### Calculated distance to the site's neighbours and change in volume per atom for nickel-doped crystals

Listed here are 8 nickel-doped crystals with their distance to the site's neighbours and change in volume per atom. These are calculated values, obtained with r2SCAN in the unnamed plane-wave code, not measurements.

| crystal | crystal structure | defect | mean distance to neighbours (Å) | change in volume (%) |
|---|---|---|---|---|
| AlIr | CsCl type | Ni-doped, cell of 32 atoms | 2.535 | -0.603 |
| Sb | R-3m | Ni-doped, cell of 32 atoms | 2.779 | -3.293 |
| MnSe | rock salt | Ni-doped, cell of 28 atoms | 2.619 | -1.409 |
| MnCo2Sn | Heusler | Ni-doped, cell of 32 atoms | 2.601 | 0.369 |
| TiAlCu2 | Heusler | Ni-doped, cell of 32 atoms | 2.560 | -0.455 |
| Zr2Rh | I4/mcm | Ni-doped, cell of 24 atoms | 2.759 | -1.225 |
| LaAlO3 | R-3c | Ni-doped, cell of 70 atoms | 1.941 | 0.346 |
| AlPt | P2_13 | Ni-doped, cell of 64 atoms | 2.571 | -0.455 |

The change in volume per atom and the distance to the site's neighbours tend to run in opposite directions here. Where the change in volume per atom is larger, the distance to the site's neighbours is mostly smaller. Ni-doped MnCo2Sn and Ni-doped AlIr show an exception. The change in volume per atom is larger for Ni-doped MnCo2Sn (0.369 %, against -0.603 % for Ni-doped AlIr), yet the distance to the site's neighbours of Ni-doped MnCo2Sn is larger: 2.601 Å against 2.535 Å. The largest distance to the site's neighbours in the table belongs to Ni-doped Sb (2.779 Å). The smallest distance to the site's neighbours belongs to Ni-doped LaAlO3 (1.941 Å).